We computed mean nearest-neighbour distance and shear modulus with PBE in VASP 6.6.1 for 9 crystals that contain tungsten, and the table gives the results.

| crystal | mean nearest-neighbour distance (Å) | shear modulus (GPa) |
|---|---|---|
| TaW2 (Fmmm) | 2.75 | 109.76 |
| WMoSi2Ge2 (P4mm) | 2.64 | 156.46 |
| PtIrWMo (Pmm2) | 2.75 | 174.28 |
| WMo3N4 (P-6m2) | 2.16 | 218.66 |
| WMo (Cmme) | 2.74 | 134.43 |
| Ta2W2Mo (I4mm) | 2.77 | 104.64 |
| VWN2 (P-6m2) | 2.13 | 224.41 |
| TaWC2 (P4/mmm) | 2.21 | 203.59 |
| TaWMo2 (P2/m) | 2.76 | 112.31 |

At one end of the mean nearest-neighbour distance range we find Ta2W2Mo with 2.77 Å, and at the other end VWN2 with 2.13 Å. There is a clear tendency in the table for a larger mean nearest-neighbour distance to come with a lower shear modulus. The tendency does not hold for PtIrWMo compared with WMo. Although the mean nearest-neighbour distance of PtIrWMo is larger, at 2.75 Å against 2.74 Å, its shear modulus of 174.28 GPa is higher than the 134.43 GPa of WMo. Compare PtIrWMo and TaWMo2: almost equal in mean nearest-neighbour distance (2.75 Å against 2.76 Å), but well apart in shear modulus (174.28 GPa against 112.31 GPa).